# Results for crystals that contain aluminium: densities of states near the Fermi level

For this part of the work we calculated the densities of states near the Fermi level of 7 crystals that contain aluminium, using LDA as implemented in GPAW, and the results are collected in the table below. Before these calculations, the crystal structures had been relaxed with PBEsol. The mean atomic mass depends only on the formula, so it is not an outcome of the calculations.

```
crystal            DOS within 0.2 eV of the Fermi level (states/eV per atom)  mean atomic mass (u)
AlGa3P2N2 (Cm)                                                          0.08                 40.76
TaAl6W (C2/m)                                                           0.40                 65.84
Al5PtW2 (P4/mmm)                                                        0.53                 87.21
Al6Ag (R-3)                                                             0.36                 38.54
AlSb (Cm)                                                               0.48                 74.37
Al4CoNi3 (P4/mmm)                                                       0.47                 42.87
AlGaSbN (P3m1)                                                          0.26                 58.12
```

The highest density of states near the Fermi level in the table belongs to Al5PtW2 (0.53 states/eV per atom), and the lowest to AlGa3P2N2 (0.08 states/eV per atom). On the whole, crystals with a higher density of states near the Fermi level also tend to have a higher mean atomic mass, although the trend is not without exceptions. The comparison between Al6Ag and AlGa3P2N2 runs the other way. Although the density of states near the Fermi level of Al6Ag is higher, at 0.36 states/eV per atom against 0.08 states/eV per atom, its mean atomic mass is lower, at 38.54 u against 40.76 u.